For 7 crystals of three elements, the band gap and width of the top valence band were calculated with PBE using the unnamed plane-wave code, and the results are collected below.

```json
[
  {"crystal": "CsHS", "structure": "I4/m", "band gap (eV)": 3.4, "top valence band width (eV)": 0.41},
  {"crystal": "AlBN2", "structure": "chalcopyrite", "band gap (eV)": 2.9, "top valence band width (eV)": 1.04},
  {"crystal": "CsPbCl3", "structure": "cubic perovskite", "band gap (eV)": 2.2, "top valence band width (eV)": 2.05},
  {"crystal": "PbTiO3", "structure": "cubic perovskite", "band gap (eV)": 1.7, "top valence band width (eV)": 1.20},
  {"crystal": "CdSiP2", "structure": "chalcopyrite", "band gap (eV)": 1.4, "top valence band width (eV)": 0.81},
  {"crystal": "ZnSnO3", "structure": "R3c", "band gap (eV)": 1.1, "top valence band width (eV)": 0.29},
  {"crystal": "CaHfSe3", "structure": "cubic perovskite", "band gap (eV)": 0.2, "top valence band width (eV)": 1.34}
]
```

Compared across the table, band gap and width of the top valence band follow no evident pattern. Of all entries, CsPbCl3 has the largest width of the top valence band, at 2.05 eV, and ZnSnO3 the smallest width of the top valence band, at 0.29 eV.